Crystals that contain phosphorus: elastic constant C13, density of states near the Fermi level and minimum optical phonon frequency

We list 9 crystals that contain phosphorus in the table below. Each row shows the elastic constant C13, density of states near the Fermi level and minimum optical phonon frequency of one crystal. These values were computed with PBE in VASP.

```
crystal    structure  C13 (GPa)  DOS within 0.2 eV of the Fermi level (states/eV per atom)  min. optical phonon at Γ (cm⁻¹)
Li2PbPN       P4/mmm         28                                                        0.5                            −58.0
ZrIrP2        P4/nmm         97                                                        0.4                             58.4
ReMoP2         P-3m1        187                                                        0.5                             84.4
Ga2SbP          P3m1         23                                                        0.1                             49.1
Ga2InSbP2       P3m1         28                                                        0.1                             44.0
Sr2PH         P4/mmm          6                                                        0.0                            −29.8
In4AsP2N         R3m         39                                                        0.1                             35.1
Ta2AsP         P-6m2        147                                                        0.2                            148.4
Al2PN           R-3m         93                                                        0.2                            187.5
```

Where the elastic constant C13 is higher, the minimum optical phonon frequency is usually higher too. ReMoP2 and Al2PN go against this tendency. The elastic constant C13 of ReMoP2 is higher, at 187 GPa against 93 GPa. Yet its minimum optical phonon frequency is lower, at 84.4 cm⁻¹ against 187.5 cm⁻¹. The comparison of In4AsP2N with Ga2SbP also runs against the tendency. The elastic constant C13 is 39 GPa for In4AsP2N and 23 GPa for Ga2SbP, so it is higher for In4AsP2N. The minimum optical phonon frequency is 35.1 cm⁻¹ for In4AsP2N and 49.1 cm⁻¹ for Ga2SbP, so it is lower for In4AsP2N. Among these crystals, the elastic constant C13 is highest for ReMoP2 (187 GPa). It is lowest for Sr2PH (6 GPa).

By convention, the table reports an imaginary phonon frequency as a negative value. When such a value appears, the structure is not stable in this form.